### Screening results: lattice parameter a, longitudinal speed of sound and Debye temperature for crystals of space group P31m that contain antimony

This table brings together the lattice parameter a, longitudinal speed of sound and Debye temperature of 9 crystals of space group P31m that contain antimony. The numbers come from calculations with PET-OMAD-S in UPET 0.3.1.

| crystal | a (Å) | longitudinal speed of sound (km/s) | elastic Debye temperature (K) |
|---|---|---|---|
| Ca6Sb3Br2Cl | 7.9374 | 3.6 | 167.41 |
| Sr3Zn6Sb5As | 7.6590 | 3.5 | 188.84 |
| In6Sb3As2P | 7.6490 | 3.6 | 202.97 |
| In6Sb3AsP2 | 7.5993 | 3.8 | 210.94 |
| AlGa3In2Sb6 | 7.6251 | 3.7 | 216.74 |
| Sr3Zn6Sb3As2P | 7.4463 | 3.8 | 224.38 |
| Sr3Zn6Sb3AsP2 | 7.4010 | 3.9 | 232.22 |
| Al2Ga3InSb6 | 7.5560 | 4.0 | 234.26 |
| Sr3Zn6SbAs5 | 7.3371 | 4.2 | 273.79 |

The lattice parameter a spans from 7.3371 Å for Sr3Zn6SbAs5 up to 7.9374 Å for Ca6Sb3Br2Cl. There is a general tendency for a higher Debye temperature to come with a smaller lattice parameter a, with some exceptions. Not every crystal fits, though. AlGa3In2Sb6 has a Debye temperature of 216.74 K against 210.94 K for In6Sb3AsP2, but its lattice parameter a, at 7.6251 Å, is larger than the 7.5993 Å of In6Sb3AsP2. Averaged over the 4 crystals that contain zinc, the lattice parameter a is 7.4608 Å. For the others it is 7.6734 Å.